Computed lattice parameter c, band gap and lattice parameter b of selected crystals of space group Fmm2 that contain lead

In the table, calculated values of the lattice parameter c, band gap and lattice parameter b are given for 8 crystals of space group Fmm2 that contain lead. The calculations were performed with VASP at the r2SCAN level.

| crystal | c (Å) | band gap (eV) | b (Å) |
|---|---|---|---|
| Cs2Pb2Br5Cl | 11.6243 | 2.22 | 12.004 |
| Mg2Pb2Te3Se | 13.8914 | 1.02 | 9.594 |
| Pb4TeSeS2 | 8.9881 | 0.80 | 12.320 |
| Pb2SeS3 | 8.8212 | 0.18 | 8.822 |
| Si3Pb | 10.4162 | 0.00 | 9.721 |
| Au12Pb3Sb | 12.8261 | 0.00 | 11.494 |
| Fe2Sn3Pb | 9.4743 | 0.00 | 9.598 |
| Fe2SnPb3 | 9.9440 | 0.00 | 9.814 |

Among the crystals listed, the lattice parameter c is largest for Mg2Pb2Te3Se, at 13.8914 Å, and smallest for Pb2SeS3, at 8.8212 Å. For the crystals listed, the lattice parameter c does not follow the band gap in any evident way.